Calculations with r2SCAN in the unnamed code give the minimum direct gap and basal-plane lattice thermal conductivity at 300 K of the 10 crystals that contain titanium listed here.

| crystal | minimum direct gap (eV) | basal-plane lattice thermal conductivity at 300 K (W/(m K)) |
|---|---|---|
| Ba2HfTiO6 (P4mm) | 2.98 | 7.10 |
| Ba2TiSnO6 (P4mm) | 3.49 | 7.62 |
| Ti2N2O (I4/mmm) | 1.38 | 26.81 |
| HfTiGe2O8 (I-4) | 3.06 | 7.07 |
| Zr2TiGeO8 (I-4) | 3.95 | 6.95 |
| MgTiO3 (R3c) | 4.06 | 12.67 |
| Ba2ZrTiO6 (P4mm) | 2.90 | 6.09 |
| TiSnO4 (I4_1md) | 2.20 | 6.89 |
| TiGeO4 (I4_1/a) | 3.09 | 6.45 |
| Ba3TiSn2O9 (P-3m1) | 3.55 | 6.82 |

In this table, the basal-plane lattice thermal conductivity at 300 K and the minimum direct gap show no clear relation to each other.